This table gives minimum direct gap, volume per atom and density for 7 crystals of space group Cm. Calculations done in VASP at the PBE level. Some of these crystals exist only on paper. Whether all of them can be made is not shown by these calculations.

| crystal | minimum direct gap (eV) | volume per atom (Å³) | density (g/cm³) |
|---|---|---|---|
| Y2Sc3Al3N8 | 1.28 | 11.6 | 4.5 |
| Al2WSnO8 | 2.08 | 12.2 | 5.5 |
| YGa3N4 | 1.53 | 13.4 | 5.5 |
| AlGa2As3 | 0.49 | 23.7 | 4.6 |
| Al5InAs6 | 1.20 | 24.4 | 4.0 |
| ZnCd2Se2S | 0.78 | 26.3 | 5.0 |
| Al2In3As5 | 0.25 | 27.0 | 4.8 |

Volume per atom runs from 11.6 Å³ for Y2Sc3Al3N8 up to 27.0 Å³ for Al2In3As5. Volume per atom and minimum direct gap tend to move in opposite directions here. There are exceptions. Al2WSnO8 is an exception with respect to Y2Sc3Al3N8. Its volume per atom is larger (12.2 Å³ against 11.6 Å³), but its minimum direct gap is larger (2.08 eV against 1.28 eV). Average volume per atom: 25.0 Å³ over the 3 crystals that contain arsenic, 15.9 Å³ over all others.